This brief covers 10 carbon interstitials. For each, it gives maximum shift of a host atom and density of states near the Fermi level. The values come from PBEsol calculations run in the unnamed code.

| crystal | crystal structure | defect | max. shift of a host atom (Å) | DOS within 0.4 eV of the Fermi level (states/eV per atom) |
|---|---|---|---|---|
| Li | fcc | C interstitial, cell of 37 atoms | 0.131 | 0.462 |
| Cu | fcc | C interstitial, cell of 28 atoms | 0.102 | 0.319 |
| TiO | P-62m | C interstitial, cell of 37 atoms | 2.210 | 0.165 |
| Ti4TaC4 | I4/m | C interstitial, cell of 37 atoms | 0.076 | 0.303 |
| RuO2 | rutile | C interstitial, cell of 25 atoms | 0.409 | 0.494 |
| ZrTiSiGe | Pm | C interstitial, cell of 33 atoms | 0.151 | 0.397 |
| Hf5TaCN5 | P3m1 | C interstitial, cell of 37 atoms | 0.716 | 0.264 |
| Ti5NbN6 | C2/m | C interstitial, cell of 37 atoms | 1.316 | 0.394 |
| CsO2 | I4/mmm | C interstitial, −2% biaxial strain in the (001) plane, cell of 25 atoms | 1.990 | 0.797 |
| Ru | hcp | C interstitial, cell of 37 atoms | 0.100 | 0.768 |

No clear trend links the density of states near the Fermi level to the maximum shift of a host atom here. The 3 crystals that contain oxygen have a mean maximum shift of a host atom of 1.536 Å. The others average 0.370 Å.